Calculated minimum direct gaps for a set of crystals of space group Cm

Calculations with rSCAN in VASP provided the minimum direct gaps of the 15 crystals of space group Cm collected in the following table. The calculations rest on crystal structures obtained beforehand by relaxation with PBEsol. Of the quantities listed, the mean atomic mass alone is taken from the formula and not from the calculations.

```
crystal      minimum direct gap (eV)  mean atomic mass (u)
ScGa3O6                          3.4                  35.0
AlGaO3                           4.0                  28.9
YSc3InN5                         1.6                  40.9
Zn3SnO4                          1.8                  47.4
CaZn3O4                          1.8                  37.5
Al7GaN8                          4.4                  23.2
Ga5InAs6                         0.6                  76.1
AlGa2SbP2                        1.1                  58.4
ScIn2BN4                         0.9                  42.7
YSc4In2N7                        1.3                  42.6
Al2Ga5InAs8                      0.8                  69.8
Ga5InN6                          1.7                  45.6
NbVO5                            2.2                  32.0
Al2Ga5InSb8                      0.3                  93.2
Si11Sn                           0.6                  35.6
```

Among the crystals in the table, Al7GaN8 has the largest minimum direct gap, at 4.4 eV, and Al2Ga5InSb8 has the smallest minimum direct gap, at 0.3 eV. As a rule, though with some deviations, the crystals whose minimum direct gap is larger are those whose mean atomic mass is lower. One deviation concerns Zn3SnO4 and Si11Sn. The minimum direct gap is larger for Zn3SnO4, at 1.8 eV against 0.6 eV, but the mean atomic mass of Zn3SnO4, 47.4 u, is higher than that of Si11Sn, 35.6 u. The 7 crystals that contain indium have a mean minimum direct gap of 1.0 eV, while the remaining crystals have a mean of 2.4 eV.